# Maximum shift of a host atom and outward shift of the neighbours for a set of point defects in crystals that contain arsenic

This table holds calculated values of the maximum shift of a host atom and outward shift of the neighbours for 7 point defects in crystals that contain arsenic. All calculations used MACE-MPA-0 and were run in MACE 0.3.16.

```
crystal,crystal structure,defect,max. shift of a host atom (Å),mean outward shift of neighbours (Å)
K2Be2AsP,P-6m2,"Be-on-As antisite, cell of 24 atoms",0.0,-0.009
TaWAs4,Cm,"As-on-W antisite, cell of 36 atoms",0.2,0.085
Al8AsP7,R3m,"Al vacancy (site 5 of 8), cell of 47 atoms",0.2,-0.149
GaAlAs2,P3m1,"Al vacancy (site 2 of 3), cell of 47 atoms",0.2,-0.187
Ga2AsP,P-4m2,"P vacancy, cell of 31 atoms",0.4,-0.395
AlIn2As3,P3m1,"As vacancy (next to 4 In), cell of 23 atoms",0.6,-0.436
GaInAs2,P3m1,"As vacancy (site 6 of 6), cell of 35 atoms",1.0,-0.345
```

In most cases, the crystal with the larger outward shift of the neighbours has the smaller maximum shift of a host atom. Against the tendency, the maximum shift of a host atom of the As-on-W antisite in TaWAs4 is larger than that of the Be-on-As antisite in K2Be2AsP (0.2 Å against 0.0 Å), even though the As-on-W antisite in TaWAs4 has the larger outward shift of the neighbours (0.085 Å against -0.009 Å). Splitting the table helps here: 3 crystals contain phosphorus, with a mean maximum shift of a host atom of 0.2 Å, while the other crystals average 0.5 Å.